### Computed formation energy and lattice parameter a for a set of crystals of space group P4mm that contain aluminium

The following table summarises calculated formation energy and lattice parameter a for 8 crystals of space group P4mm that contain aluminium, obtained with r2SCAN in the unnamed code. The mean atomic mass listed in the table is obtained from the formula, not from the calculations.

| crystal | mean atomic mass (u) | formation energy (eV/atom) | a (Å) |
|---|---|---|---|
| ScZr3Al12 | 40.15 | -0.51 | 4.0078 |
| ScHf3Al12 | 56.51 | -0.45 | 3.9884 |
| ScTi3Al12 | 32.02 | -0.44 | 3.9157 |
| ScNb3Al12 | 40.47 | -0.42 | 3.9129 |
| TiNbAlW | 87.90 | -0.25 | 3.2758 |
| TiTaAlW | 109.91 | -0.25 | 3.2813 |
| TiAlWMo | 88.66 | -0.22 | 3.2260 |
| AlCoCuRu | 62.63 | -0.09 | 2.9147 |

On the whole, the lattice parameter a runs against the formation energy, with crystals of higher formation energy mostly showing a smaller lattice parameter a.